**Calculated minimum direct gaps of crystals of space group I4mm that contain nitrogen**

So far, 6 crystals of space group I4mm that contain nitrogen have been calculated with revTPSS in VASP, and their minimum direct gaps are listed in the table. Relaxation of the structures had been done with PBEsol before this step. Unlike the other columns, the mean atomic mass comes from the formula and not from the calculations.

```
crystal    mean atomic mass (u)  minimum direct gap (eV)
YScGaN3                   40.93                    0.676
YScInN3                   48.45                    0.637
YSc2In2N5                 47.85                    0.602
YScAlN3                   33.81                    0.488
YSc2Al2N5                 30.28                    0.419
YSc2Ga2N5                 38.83                    0.206
```

The largest minimum direct gap in the table belongs to YScGaN3, at 0.676 eV, and the smallest to YSc2Ga2N5, at 0.206 eV. Looking across the table, minimum direct gap and mean atomic mass tend to rise together, although the trend is not strict. For YScGaN3 and YScInN3, things go the other way: YScGaN3 leads in minimum direct gap with 0.676 eV against 0.637 eV, but its mean atomic mass is lower, at 40.93 u compared with 48.45 u. In the series YScAlN3 0.488 eV, YScGaN3 0.676 eV, YScInN3 0.637 eV, where one element moves down its group, the minimum direct gap neither rises nor falls all the way.